### Ionisation energy, electron affinity and minimum direct gap of sheets that contain chlorine

Below are the ionisation energy, electron affinity and minimum direct gap of 7 sheets that contain chlorine, all calculated in VASP at the r2SCAN+rVV10 level. Structures: relaxed with PBE+D3(BJ) before these calculations.

<table>
<tr><th>crystal</th><th>form</th><th>ionisation energy (eV)</th><th>electron affinity (eV)</th><th>minimum direct gap (eV)</th></tr>
<tr><td>MgCl2</td><td>4 layers</td><td>8.4</td><td>1.9</td><td>6.5</td></tr>
<tr><td>AlCl3</td><td>3 layers</td><td>8.2</td><td>2.2</td><td>6.0</td></tr>
<tr><td>MgCdCl4</td><td>single layer</td><td>8.3</td><td>3.4</td><td>4.9</td></tr>
<tr><td>CdCl2</td><td>parallel, Cl over a deeper Cl</td><td>8.4</td><td>4.0</td><td>4.4</td></tr>
<tr><td>LiBiCl4</td><td>2 layers</td><td>7.7</td><td>4.5</td><td>3.5</td></tr>
<tr><td>ZrHfN2Cl2</td><td>2 layers</td><td>6.8</td><td>4.6</td><td>2.6</td></tr>
<tr><td>CuCl</td><td>4 layers</td><td>6.0</td><td>3.4</td><td>2.5</td></tr>
</table>

The minimum direct gap ranges from 2.5 eV for CuCl to 6.5 eV for MgCl2. The ionisation energy mostly rises with the minimum direct gap: a larger minimum direct gap tends to come with a higher ionisation energy. Compare AlCl3 and CdCl2: the minimum direct gap is 6.0 eV against 4.4 eV, so larger for AlCl3, but the ionisation energy of AlCl3, 8.2 eV, is lower than the 8.4 eV of CdCl2.